**Table of mean nearest-neighbour distance and birefringence for crystals of two elements**

For 11 crystals of two elements, we calculated the mean nearest-neighbour distance and birefringence with PBE+D3(BJ), using VASP 6.6.1. The results are collected in the table below.

```json
[
  {"crystal": "BP", "structure": "zinc blende", "mean nearest-neighbour distance (Å)": 1.951, "birefringence, extraordinary less ordinary index": 0.000},
  {"crystal": "AsF5", "structure": "I4/m", "mean nearest-neighbour distance (Å)": 1.762, "birefringence, extraordinary less ordinary index": 0.091},
  {"crystal": "NaI", "structure": "I4_1/amd", "mean nearest-neighbour distance (Å)": 3.092, "birefringence, extraordinary less ordinary index": -0.001},
  {"crystal": "MgCl2", "structure": "P-4m2", "mean nearest-neighbour distance (Å)": 2.352, "birefringence, extraordinary less ordinary index": -0.018},
  {"crystal": "CaI2", "structure": "P6_3mc", "mean nearest-neighbour distance (Å)": 3.122, "birefringence, extraordinary less ordinary index": -0.069},
  {"crystal": "ZnCl2", "structure": "I-42d", "mean nearest-neighbour distance (Å)": 2.287, "birefringence, extraordinary less ordinary index": 0.038},
  {"crystal": "ZnSe", "structure": "zinc blende", "mean nearest-neighbour distance (Å)": 2.452, "birefringence, extraordinary less ordinary index": 0.000},
  {"crystal": "TaF5", "structure": "I4/m", "mean nearest-neighbour distance (Å)": 1.912, "birefringence, extraordinary less ordinary index": -0.009},
  {"crystal": "BaI2", "structure": "P-62m", "mean nearest-neighbour distance (Å)": 3.529, "birefringence, extraordinary less ordinary index": -0.035},
  {"crystal": "BiBr3", "structure": "P-31m", "mean nearest-neighbour distance (Å)": 2.887, "birefringence, extraordinary less ordinary index": -0.295},
  {"crystal": "CdCl2", "structure": "CdI2 type", "mean nearest-neighbour distance (Å)": 2.655, "birefringence, extraordinary less ordinary index": -0.163}
]
```

Crystals with a larger mean nearest-neighbour distance tend to have a lower birefringence, though not necessarily without exceptions. One exception is given by BaI2 and BiBr3: the mean nearest-neighbour distance is larger for BaI2 (3.529 Å) than for BiBr3 (2.887 Å), while the birefringence is higher for BaI2 (-0.035) than for BiBr3 (-0.295). ZnSe and TaF5 form a further exception. At 2.452 Å, ZnSe has a larger mean nearest-neighbour distance than TaF5, which reaches 1.912 Å. Its birefringence, however, is higher than that of TaF5, with 0.000 against -0.009. Of all the entries, AsF5 reaches the highest birefringence (0.091), while BiBr3 has the lowest birefringence (-0.295).